The following table brings together 10 point defects in crystals that contain cobalt, with maximum atomic spin moment and density of states near the Fermi level for each, as calculated with PBEsol in the program GPAW.

| crystal | crystal structure | defect | max. spin moment of an atom (μB) | DOS within 0.4 eV of the Fermi level (states/eV per atom) |
|---|---|---|---|---|
| Co | hcp | 4.17% Pt | 1.7 | 1.0 |
| Co2Pd | CdI2 type | 12.5% Ga, −1% biaxial strain in the (0001) plane | 1.7 | 1.1 |
| V2CoNiSi2 | R3m | V-on-Si antisite (next to 1 Co and 3 Ni), cell of 24 atoms | 0.1 | 0.6 |
| CoSi | CsCl type | 6.25% Pt | 0.5 | 0.7 |
| FeCoNiPd | Pmmm | 25% Au | 2.9 | 0.8 |
| Co2Ni3Pd | P3m1 | 8.33% Zn, −3% biaxial strain in the (0001) plane | 1.7 | 1.1 |
| ZrVCoSi2 | I-4m2 | 25% Ge | 0.9 | 0.9 |
| CoCu2Ag | Pmm2 | 12.5% Li | 1.5 | 0.8 |
| CoNi3B2 | Fmm2 | 16.7% Cu | 0.4 | 0.7 |
| Co7Rh3 | P3m1 | 14.3% Fe | 2.5 | 1.3 |

The density of states near the Fermi level spans a range from 0.6 states/eV per atom for the V-on-Si antisite in V2CoNiSi2 up to 1.3 states/eV per atom for Co7Rh3 with 14.3% Fe. There is a general trend linking the two properties. Crystals whose density of states near the Fermi level is higher mostly have a maximum atomic spin moment that is larger too.

Co2Pd with 12.5% Ga and FeCoNiPd with 25% Au go against the tendency: Co2Pd with 12.5% Ga has the higher density of states near the Fermi level of the two (1.1 states/eV per atom against 0.8 states/eV per atom), while its maximum atomic spin moment is smaller (1.7 μB against 2.9 μB). Taken as a group, the 3 crystals that contain silicon reach an average density of states near the Fermi level of 0.7 states/eV per atom, whereas the rest average 1.0 states/eV per atom.